For 13 crystals of four elements, the table gives the density, Young's modulus and transverse speed of sound as we calculate them with r2SCAN+rVV10, using the unnamed code. Calculations like these cannot tell whether every listed crystal can be made, and some exist only on paper.

```
crystal,structure,density (g/cm³),Young's modulus (GPa),transverse speed of sound (km/s)
PbSbS2Br,C2/m,5.57,33,1.500
Sr2CuTeO6,I4/m,6.19,152,3.050
Y2NiPtSb2,P-4m2,8.39,146,2.621
Y4Ni3PtSb4,P-43m,7.77,151,2.776
Lu3ScAu4Sn4,P-43m,10.88,130,2.156
Al2Ga3InN6,P31m,5.53,271,4.401
LuSc3Au4Sn4,P-43m,9.62,134,2.324
In6SbAs2P3,P31m,5.25,75,2.352
Cs4AgAu3O4,Fmm2,6.87,29,1.257
GeSn2Se2S,P3m1,5.55,56,2.014
Sn3TeSeS,P3m1,5.95,46,1.727
Li2MnCoP2,P-4m2,3.99,134,3.684
CrAlCdS4,Imma,3.94,94,3.006
```

The transverse speed of sound is highest for Al2Ga3InN6, at 4.401 km/s, and lowest for Cs4AgAu3O4, at 1.257 km/s. The Young's modulus tends to rise with the transverse speed of sound: where the transverse speed of sound is higher, the Young's modulus is mostly higher too. Li2MnCoP2 and Y4Ni3PtSb4 go against this tendency. The transverse speed of sound of Li2MnCoP2 is higher (3.684 km/s against 2.776 km/s), yet its Young's modulus is lower (134 GPa against 151 GPa). The tendency fails for CrAlCdS4 and LuSc3Au4Sn4 too. Here CrAlCdS4 reaches the higher transverse speed of sound (3.006 km/s against 2.324 km/s), and yet the Young's modulus of CrAlCdS4 is lower than that of LuSc3Au4Sn4, at 94 GPa compared with 134 GPa. Averaged over the 3 crystals that contain gold, the transverse speed of sound is 1.912 km/s, against 2.713 km/s for the remaining crystals.